The table lists Fermi velocity, density and mean nearest-neighbour distance for 21 crystals that contain silver, calculated with PBEsol in SIESTA 5.4.2.

| crystal | structure | mean Fermi velocity (×10⁵ m/s) | density (g/cm³) | mean nearest-neighbour distance (Å) |
|---|---|---|---|---|
| AgAu | R-3m | 13.8 | 14.88 | 2.881 |
| HfAgS2 | R3m | 5.2 | 7.88 | 2.592 |
| Na2AgN | P4/mmm | 2.3 | 3.01 | 2.210 |
| InAgAuPd | F-43m | 11.7 | 12.79 | 2.810 |
| InAgSO | P3m1 | 2.8 | 5.78 | 2.302 |
| Cu3Ag | Cmmm | 10.2 | 9.72 | 2.609 |
| NbAg | CsCl type | 3.7 | 9.57 | 2.829 |
| TiAgS2 | R3m | 3.6 | 5.38 | 2.509 |
| Ti2AlAg | P3m1 | 2.6 | 5.84 | 2.761 |
| ZrAgS2 | R3m | 4.8 | 5.83 | 2.613 |
| NiAgPI | R3m | 3.1 | 6.79 | 2.410 |
| AgSb | NiAs type | 8.1 | 8.17 | 2.835 |
| V3Ag | Cu3Au type | 2.4 | 7.71 | 2.708 |
| NiAgPCl | R3m | 2.3 | 6.01 | 2.321 |
| CuAg2 | I4/mmm | 10.8 | 10.26 | 2.685 |
| InAg3 | Cu3Au type | 12.3 | 10.14 | 2.939 |
| CoAg | WC type | 2.9 | 10.00 | 2.672 |
| Al2NiAg | Heusler | 10.5 | 6.63 | 2.618 |
| AgPt3 | Cu3Au type | 4.0 | 18.76 | 2.789 |
| NbAg | P4/mmm | 5.5 | 9.86 | 2.750 |
| AgSn | P4/mmm | 12.1 | 8.86 | 3.079 |

For TiAgS2 3.6 ×10⁵ m/s, ZrAgS2 4.8 ×10⁵ m/s, HfAgS2 5.2 ×10⁵ m/s, which differ only in one element taken from successive periods of the same group, each step down the group raises the Fermi velocity. Crystals with a larger mean nearest-neighbour distance mostly have a higher Fermi velocity as well. The tendency does not hold for Ti2AlAg compared with HfAgS2. Although the mean nearest-neighbour distance of Ti2AlAg is larger (2.761 Å against 2.592 Å), its Fermi velocity, 2.6 ×10⁵ m/s, is lower than the 5.2 ×10⁵ m/s of HfAgS2. CuAg2 and CoAg have nearly the same mean nearest-neighbour distance (2.685 Å and 2.672 Å) but clearly different Fermi velocities (10.8 ×10⁵ m/s and 2.9 ×10⁵ m/s).